The following minimum direct gap and mean nearest-neighbour distance of 15 films that contain oxygen were calculated with SIESTA at the vdW-DF-cx level.

```json
[
  {"crystal": "KCaCO3F(11-20)", "crystal structure": "P-6m2", "film": "7.7 Å", "minimum direct gap (eV)": 4.2, "mean nearest-neighbour distance (Å)": 1.783},
  {"crystal": "GeO2(100)", "crystal structure": "P4_32_12", "film": "5.0 Å", "minimum direct gap (eV)": 3.2, "mean nearest-neighbour distance (Å)": 1.794},
  {"crystal": "SiGeO4(010)", "crystal structure": "Cmmm", "film": "9.3 Å", "minimum direct gap (eV)": 1.6, "mean nearest-neighbour distance (Å)": 1.818},
  {"crystal": "TiSiO4(010)", "crystal structure": "Cmmm", "film": "15.7 Å", "minimum direct gap (eV)": 0.9, "mean nearest-neighbour distance (Å)": 1.828},
  {"crystal": "Al2CuAgO4(11-20)", "crystal structure": "P-6m2", "film": "5.8 Å", "minimum direct gap (eV)": 1.2, "mean nearest-neighbour distance (Å)": 1.860},
  {"crystal": "ZnWO4(010)", "crystal structure": "P2/c", "film": "5.8 Å", "minimum direct gap (eV)": 3.5, "mean nearest-neighbour distance (Å)": 1.860},
  {"crystal": "InGaZnO4(11-20)", "crystal structure": "R3m", "film": "6.6 Å", "minimum direct gap (eV)": 1.6, "mean nearest-neighbour distance (Å)": 1.958},
  {"crystal": "Li2O(110)", "crystal structure": "antifluorite", "film": "13.1 Å", "minimum direct gap (eV)": 3.6, "mean nearest-neighbour distance (Å)": 2.002},
  {"crystal": "SnO2(001)", "crystal structure": "rutile", "film": "8.0 Å", "minimum direct gap (eV)": 0.3, "mean nearest-neighbour distance (Å)": 2.044},
  {"crystal": "ZrO2(010)", "crystal structure": "P2_1/c", "film": "10.5 Å", "minimum direct gap (eV)": 2.3, "mean nearest-neighbour distance (Å)": 2.045},
  {"crystal": "HfO2(100)", "crystal structure": "P4_2/nmc", "film": "5.3 Å", "minimum direct gap (eV)": 2.7, "mean nearest-neighbour distance (Å)": 2.067},
  {"crystal": "MgO(001)", "crystal structure": "rock salt", "film": "8.4 Å", "minimum direct gap (eV)": 3.8, "mean nearest-neighbour distance (Å)": 2.123},
  {"crystal": "ZnO(001)", "crystal structure": "rock salt", "film": "10.7 Å", "minimum direct gap (eV)": 2.4, "mean nearest-neighbour distance (Å)": 2.126},
  {"crystal": "Sr2ZnCu2S2O2(100)", "crystal structure": "I4/mmm", "film": "7.9 Å", "minimum direct gap (eV)": 1.1, "mean nearest-neighbour distance (Å)": 2.250},
  {"crystal": "Ba2SnO4(001)", "crystal structure": "I4/mmm", "film": "19.9 Å", "minimum direct gap (eV)": 2.3, "mean nearest-neighbour distance (Å)": 2.262}
]
```

The minimum direct gap of KCaCO3F(11-20), 4.2 eV, is the largest minimum direct gap listed, while that of SnO2(001), 0.3 eV, is the smallest minimum direct gap. In this set, mean nearest-neighbour distances and minimum direct gaps vary without any clear connection.